# Elemental crystals: mean nearest-neighbour distance, density and Poisson's ratio

I calculated the mean nearest-neighbour distance, density and Poisson's ratio of 15 elemental crystals with WC, using SIESTA, and the values are collected in the table below.

| crystal | structure | mean nearest-neighbour distance (Å) | density (g/cm³) | Poisson's ratio |
|---|---|---|---|---|
| In | I4/mmm | 3.301 | 7.27 | 0.4635 |
| Ag | fcc | 2.879 | 10.62 | 0.3661 |
| Cu | fcc | 2.512 | 9.41 | 0.3566 |
| Ni | fcc | 2.456 | 9.30 | 0.3075 |
| Fe | bcc | 2.428 | 8.42 | 0.3070 |
| W | bcc | 2.739 | 19.29 | 0.2948 |
| Sn | diamond | 2.845 | 5.56 | 0.2798 |
| Fe | hcp | 2.385 | 9.38 | 0.2502 |
| Sr | bcc | 3.995 | 2.96 | 0.2447 |
| Se | P3_221 | 2.505 | 5.37 | 0.2386 |
| Si | P6_3/mmc | 2.361 | 2.29 | 0.2335 |
| Ge | diamond | 2.481 | 5.13 | 0.2310 |
| Si | diamond | 2.366 | 2.29 | 0.2301 |
| C | diamond | 1.551 | 3.47 | 0.0786 |
| C | P6_3/mmc | 1.548 | 3.46 | 0.0728 |

In comes out on top in Poisson's ratio at 0.4635, while C (P6_3/mmc) sits at the bottom with 0.0728. As far as I can see, Poisson's ratio and density tend to rise together here. Compare In with W. The Poisson's ratio of In is 0.4635, that of W 0.2948, but the density of In, 7.27 g/cm³, is lower than that of W, 19.29 g/cm³.